Density and Young's modulus calculated for crystals of space group Pmmm

We consider 15 crystals of space group Pmmm. Their density and Young's modulus were calculated at the PET-OMat-S level with UPET 0.3.1 and are listed in the table.

| crystal | density (g/cm³) | Young's modulus (GPa) |
|---|---|---|
| Pd5Pt | 13.13 | 113.43 |
| Mn6CoPt5 | 12.98 | 135.36 |
| Mn2Ni5Pt | 10.41 | 234.87 |
| Fe2Co3Ni3 | 8.77 | 227.39 |
| Mn3Co2Ni7 | 8.55 | 219.56 |
| Mn3CoNi8 | 8.54 | 226.08 |
| Na2In3Pb3 | 7.42 | 29.92 |
| Hg2Sn2TeS3 | 7.07 | 51.57 |
| NbV2WSi8 | 6.15 | 308.74 |
| LiLaCdAs2 | 6.10 | 71.23 |
| Ti3NbSi2Ge2 | 5.75 | 111.35 |
| Ti2AlSb | 5.69 | 99.78 |
| Ti8Si7Ge | 4.54 | 139.37 |
| Li5MoAsPN | 3.56 | 133.15 |
| ScAlB4 | 3.48 | 336.31 |

The Young's modulus ranges from 29.92 GPa for Na2In3Pb3 to 336.31 GPa for ScAlB4. The data give no clear sign that the density depends on the Young's modulus. Mn6CoPt5 and Li5MoAsPN have nearly the same Young's modulus, 135.36 GPa and 133.15 GPa, but clearly different densities, 12.98 g/cm³ and 3.56 g/cm³. A mean Young's modulus of 226.97 GPa is found for the 4 crystals that contain nickel, compared with 139.11 GPa for the rest.